## Overview of the calculated maximum shift of a host atom and gap between filled and empty levels of point defects in crystals that contain sulfur

Calculations with PBE+D3(BJ), carried out in VASP, provided the maximum shift of a host atom and gap between filled and empty levels of the 20 point defects in crystals that contain sulfur given in the table.

| crystal | crystal structure | defect | max. shift of a host atom (Å) | gap between filled and empty levels (eV) |
|---|---|---|---|---|
| W2Mo2SeS7 | Pm | Se-on-S antisite (site 6 of 7), cell of 24 atoms | 0.03 | 0.8 |
| In2SeS | R3m | Se interstitial, cell of 29 atoms | 1.27 | 0.8 |
| PtSn2S6 | P-3m1 | Sn-on-Pt antisite, cell of 36 atoms | 0.16 | 0.7 |
| W5Se4S6 | Cm | S vacancy (site 5 of 6), cell of 29 atoms | 0.10 | 0.6 |
| Pt2Sn2SeS7 | P3m1 | S interstitial, cell of 37 atoms | 0.51 | 0.4 |
| WMo3Se4S4 | P3m1 | Se vacancy (site 3 of 4), cell of 35 atoms | 0.07 | 0.4 |
| W2MoSe2S4 | P3m1 | Se vacancy (site 1 of 2), cell of 35 atoms | 0.09 | 0.2 |
| PtSnSe2S2 | P3m1 | Pt vacancy, cell of 23 atoms | 0.83 | 0.1 |
| NbGaSe2S2 | Pm | S vacancy (2-fold site), cell of 23 atoms | 0.69 | 0.1 |
| Sn2SeS3 | P3m1 | H interstitial, cell of 25 atoms | 0.14 | 0.0 |
| W2Se3S | P-6m2 | F interstitial, cell of 37 atoms | 0.19 | 0.0 |
| WS2 | P6_3/mmc | W vacancy, cell of 23 atoms | 0.08 | 0.0 |
| In4TeSe2S | R3m | S-on-In antisite (site 1 of 4), cell of 32 atoms | 0.70 | 0.0 |
| SbSI | Pnma | Sb vacancy, cell of 23 atoms | 0.39 | 0.0 |
| SnSeS | P3m1 | Sn interstitial, +0.8% biaxial strain in the (0001) plane, cell of 28 atoms | 0.46 | 0.0 |
| Bi2Sb2Te3S3 | R3m | Sb vacancy (site 2 of 2), cell of 29 atoms | 0.12 | 0.0 |
| W3MoS8 | Pmm2 | W vacancy (site 2 of 3), cell of 23 atoms | 0.08 | 0.0 |
| Mo4SeS7 | Pm | Mo vacancy (site 1 of 4), cell of 23 atoms | 0.49 | 0.0 |
| Mo4TeSeS6 | P3m1 | Se interstitial, cell of 37 atoms | 1.49 | 0.0 |
| GeSeS | P3m1 | S vacancy (site 2 of 2), cell of 23 atoms | 0.30 | 0.0 |

The largest maximum shift of a host atom in the table is found for the Se interstitial in Mo4TeSeS6, at 1.49 Å, and the smallest for the Se-on-S antisite in W2Mo2SeS7, at 0.03 Å. No clear relation between the maximum shift of a host atom and the gap between filled and empty levels is apparent in this table. When the crystals are divided according to whether they contain tungsten, the mean maximum shift of a host atom is 0.09 Å for the 7 that do and 0.58 Å for those that do not.